**Table of minimum optical phonon frequency, elastic constant C13, elastic constant C12 and density for crystals of space group I4mm**

Listed below are the calculated minimum optical phonon frequency, elastic constant C13, elastic constant C12 and density of 11 crystals of space group I4mm. All values come from MACE-MPA-0 calculations carried out in MACE.

```
crystal	min. optical phonon at Γ (cm⁻¹)	C13 (GPa)	C12 (GPa)	density (g/cm³)
KNa2AgO2	85.9	25.70	15	3.24
BaSrCa2Sb2O	59.7	22.44	31	4.53
ZrHfVN3	105.7	164.71	174	9.00
La3YCl4O4	48.8	46.76	40	5.15
CuSnO2	133.2	76.19	104	5.49
InCuAg	100.7	77.27	78	9.10
ZrTi3CrN5	99.1	126.71	197	5.87
LaInRh2Sn	52.4	68.97	49	8.38
HfVCrN3	96.4	119.66	198	8.86
LaGdCuO4	105.7	70.25	133	7.29
ZrTi2N2O	120.8	200.69	195	5.91
```

Among these crystals, the elastic constant C13 of ZrTi2N2O is the highest, at 200.69 GPa. That of BaSrCa2Sb2O is the lowest, at 22.44 GPa. The elastic constant C13 broadly follows the elastic constant C12: where the elastic constant C12 is higher, the elastic constant C13 is mostly higher too. One exception concerns HfVCrN3 and ZrHfVN3. The elastic constant C12 is higher for HfVCrN3 (198 GPa) than for ZrHfVN3 (174 GPa), while the elastic constant C13 of HfVCrN3, at 119.66 GPa, is lower than that of ZrHfVN3, at 164.71 GPa.